Table of mean nearest-neighbour distance, maximum atomic spin moment and formation energy for crystals that contain manganese

For 7 crystals that contain manganese, we calculated the mean nearest-neighbour distance, maximum atomic spin moment and formation energy with LDA in VASP 6.6.1, and the results are collected below.

```
crystal,structure,mean nearest-neighbour distance (Å),max. spin moment of an atom (μB),formation energy (eV/atom)
MnAg,CsCl type,2.69,3.619,0.63
CaMn2BiSb,P3m1,2.66,3.266,0.03
Mn3FeNi12,P4/mmm,2.44,2.810,-0.03
MnHgTeSe,R-3m,2.68,2.573,-0.13
MgMn2Se4,spinel,2.44,2.103,-0.48
MnPdSeO,Cm,2.05,2.617,-0.67
Sr2TiMnO6,P4/mmm,2.04,2.498,-3.12
```

The formation energy and the mean nearest-neighbour distance go roughly together in this table, in that a higher formation energy usually comes with a larger mean nearest-neighbour distance. This does not hold for CaMn2BiSb and MnHgTeSe. The formation energy of CaMn2BiSb is higher (0.03 eV/atom against −0.13 eV/atom), but its mean nearest-neighbour distance of 2.66 Å is smaller than the 2.68 Å of MnHgTeSe.